We ran PET-MAD-S 1.6 calculations in UPET on 7 zinc-doped crystals and collected their distance to the site's neighbours and change in volume per atom in the table below.

| crystal | crystal structure | defect | mean distance to neighbours (Å) | change in volume (%) |
|---|---|---|---|---|
| LiH | R-3m | Zn-doped, −2.4% biaxial strain in the (111) plane, cell of 54 atoms | 1.875 | 0.088 |
| Al4C3 | C2/m | Zn-doped, +1.2% biaxial strain in the (11-20) plane, cell of 28 atoms | 2.110 | 0.069 |
| Cu | fcc | Zn-doped, cell of 27 atoms | 2.544 | 0.611 |
| GaIn2SbAs2 | P3m1 | Zn-doped, cell of 24 atoms | 2.562 | -0.536 |
| GaTe | rock salt | Zn-doped, cell of 54 atoms | 2.892 | -0.293 |
| AgAuPd2Sn2 | P-3m1 | Zn-doped, cell of 36 atoms | 2.967 | -0.314 |
| GaIn | CsCl type | Zn-doped, cell of 32 atoms | 3.012 | -0.541 |

Of all the entries, Zn-doped Cu has the largest change in volume per atom, at 0.611 %, and Zn-doped GaIn has the smallest, at -0.541 %. Where the distance to the site's neighbours is larger, the change in volume per atom is usually smaller. For Zn-doped Cu and Zn-doped LiH the rule breaks down. The distance to the site's neighbours is 2.544 Å for Zn-doped Cu and 1.875 Å for Zn-doped LiH, while the change in volume per atom is 0.611 % for Zn-doped Cu and 0.088 % for Zn-doped LiH, so the change in volume per atom of Zn-doped Cu is larger. The 3 crystals that contain gallium have a mean change in volume per atom of -0.457 %. The others average 0.113 %. Zn-doped Cu and Zn-doped GaIn2SbAs2 have nearly the same distance to the site's neighbours, 2.544 Å and 2.562 Å, but clearly different values of the change in volume per atom, 0.611 % and -0.536 %.